### Calculated values for crystals of space group P-31m: minimum optical phonon frequency and transverse speed of sound

The table that follows gives calculated values of minimum optical phonon frequency and transverse speed of sound for 10 crystals of space group P-31m. All calculations were run in UPET 0.3.1 with PET-OMat-S.

\begin{tabular}{lrr}
\hline
crystal & min. optical phonon at Γ (cm⁻¹) & transverse speed of sound (km/s) \\
\hline
Tl2MoO6 & 26 & 2.549 \\
Na2VF6 & 51 & 2.779 \\
CuAuSn2 & 53 & 1.899 \\
CdBi2O6 & 66 & 2.109 \\
SrPd2O6 & 111 & 2.519 \\
SrPt2O6 & 112 & 2.170 \\
SrNi2O6 & 123 & 2.788 \\
CdAs2O6 & 124 & 3.227 \\
MnAs2O6 & 158 & 3.590 \\
Ti2N & 167 & 4.579 \\
\hline
\end{tabular}

Where the minimum optical phonon frequency is higher, the transverse speed of sound is usually higher too. Counter to this trend, the minimum optical phonon frequency of CdBi2O6 (66 cm⁻¹) is higher than that of Tl2MoO6 (26 cm⁻¹), and yet the transverse speed of sound of CdBi2O6 (2.109 km/s) is lower than that of Tl2MoO6 (2.549 km/s).